**Computed volume per atom, bulk modulus, elastic constant C44 and Poisson's ratio across crystals of space group P4/mbm**

For 7 crystals of space group P4/mbm, the table gives the volume per atom, bulk modulus, elastic constant C44 and Poisson's ratio. These are calculated values, obtained with MACE-MPA-0 in MACE.

```
crystal   volume per atom (Å³)  bulk modulus (GPa)  C44 (GPa)  Poisson's ratio
Cs3CuF5                  23.79               20.48        1.8           0.3775
La2Cu2Ag                 23.75               54.19       24.7           0.3436
SrHfO3                   13.96              153.95       93.6           0.2384
HfPbO3                   14.23              165.24       79.7           0.2796
MgHfO3                   12.37              173.94       18.8           0.3637
MnCr2B2                   8.83              265.55      227.4           0.2141
Nb2MnB2                  11.36              282.52      214.5           0.2561
```

At 282.52 GPa, Nb2MnB2 tops the table in bulk modulus, while Cs3CuF5 sits at the bottom with 20.48 GPa. Crystals with a higher bulk modulus tend to have a smaller volume per atom, though the trend has exceptions. There are exceptions, HfPbO3 among them. Its bulk modulus (165.24 GPa) is higher than that of SrHfO3 (153.95 GPa), while its volume per atom (14.23 Å³) is larger than that of SrHfO3 (13.96 Å³).